## Crystals that contain iron: calculated formation energy, net spin moment per atom and degree of spin polarisation near the Fermi level

The table lists the formation energy, net spin moment per atom and degree of spin polarisation near the Fermi level of 8 crystals that contain iron, calculated at the PBE level with SIESTA. The mean atomic mass requires no calculation and is obtained from the chemical formula.

| crystal | structure | formation energy (eV/atom) | net moment per atom (μB) | degree of spin polarisation (%) | mean atomic mass (u) |
|---|---|---|---|---|---|
| La2FeMoSi2 | P-4m2 | -0.409 | 0.38 | 23.80 | 81 |
| Fe3Pd2 | P4/mmm | -0.047 | 1.87 | 58.82 | 76 |
| NbFe3 | Fm-3m | -0.062 | 1.32 | 11.59 | 65 |
| Fe2CoNi4Pd | C2/m | -0.040 | 1.31 | 59.77 | 64 |
| Fe4Ni | I4/m | -0.013 | 2.26 | 61.53 | 56 |
| AlFe2Co | P4/mmm | -0.218 | 1.49 | 73.13 | 49 |
| La2MnFeO6 | P4/mmm | -2.558 | 0.68 | 39.40 | 48 |
| MnFe2NiB2 | Fmm2 | -0.334 | 1.03 | 6.92 | 41 |

- The net spin moment per atom ranges from 0.38 μB for La2FeMoSi2 to 2.26 μB for Fe4Ni.
- A higher formation energy is, for the most part, accompanied by a larger net spin moment per atom.
- This tendency is not without exceptions. Although Fe2CoNi4Pd has the higher formation energy (-0.040 eV/atom against -0.218 eV/atom for AlFe2Co), its net spin moment per atom of 1.31 μB is smaller than that of AlFe2Co, 1.49 μB.